# Table of lattice parameters c: crystals of space group P-42m that contain arsenic

This table holds the lattice parameters c of 7 crystals of space group P-42m that contain arsenic, calculated with PBE in Quantum ESPRESSO. The mean atomic mass column comes straight from the formula, not from the calculations.

```
crystal,c (Å),mean atomic mass (u)
In4Sb2AsP,6.3767,101
Ga4SbAs2P,5.7927,73
Cu2AuAsSe4,5.6762,89
Al2GaBAs4,5.5299,54
Ga4Sb2AsP,5.9309,79
AlGa2AsN4,4.6141,37
Cu2AuAsS4,5.3537,66
```

- Sorting by lattice parameter c roughly sorts by mean atomic mass too, since larger lattice parameters c tend to come with higher mean atomic masses.
- I note Ga4SbAs2P against Cu2AuAsSe4 as an exception: the lattice parameter c is 5.7927 Å vs. 5.6762 Å, so the lattice parameter c of Ga4SbAs2P is larger, while its mean atomic mass, 73 u, is lower than the 89 u I get for Cu2AuAsSe4.
- The lattice parameter c ranges from 4.6141 Å for AlGa2AsN4 to 6.3767 Å for In4Sb2AsP.